Volume per atom and formation energy computed for crystals that contain carbon

Calculations with PBE in Quantum ESPRESSO 7.5 yielded the volume per atom and formation energy of 9 crystals that contain carbon, which are listed below.

| crystal | structure | volume per atom (Å³) | formation energy (eV/atom) |
|---|---|---|---|
| Ti5CN4 | I4/m | 9.7 | -1.5944 |
| Nb3AlCN3 | Pmm2 | 10.5 | -0.8196 |
| GeC2O6 | C222 | 10.7 | -0.8892 |
| ZrTiW2C4 | C2/m | 11.0 | -0.4621 |
| ZrSi5C6 | P3m1 | 11.4 | -0.1455 |
| TiMo2Si2C5 | R3m | 11.9 | 0.0687 |
| Nb4AlC3 | P6_3/mmc | 13.0 | -0.6369 |
| Ti3Ta5C4 | P3m1 | 13.5 | -0.5537 |
| BaC2 | I4/mmm | 23.3 | -0.0113 |

The highest formation energy in the table is that of TiMo2Si2C5, at 0.0687 eV/atom, whereas Ti5CN4, at -1.5944 eV/atom, has the lowest. The volume per atom tends to be larger where the formation energy is higher, although the trend is not strict. An exception is ZrTiW2C4: its formation energy (-0.4621 eV/atom) is higher than that of Nb4AlC3 (-0.6369 eV/atom), yet its volume per atom (11.0 Å³) is smaller than that of Nb4AlC3 (13.0 Å³). The densities given here may be slightly low, since PBE usually gives volumes somewhat larger than measured. It should be kept in mind that not all of these crystals are necessarily synthesisable. The calculations do not address this, and some of the structures are purely hypothetical.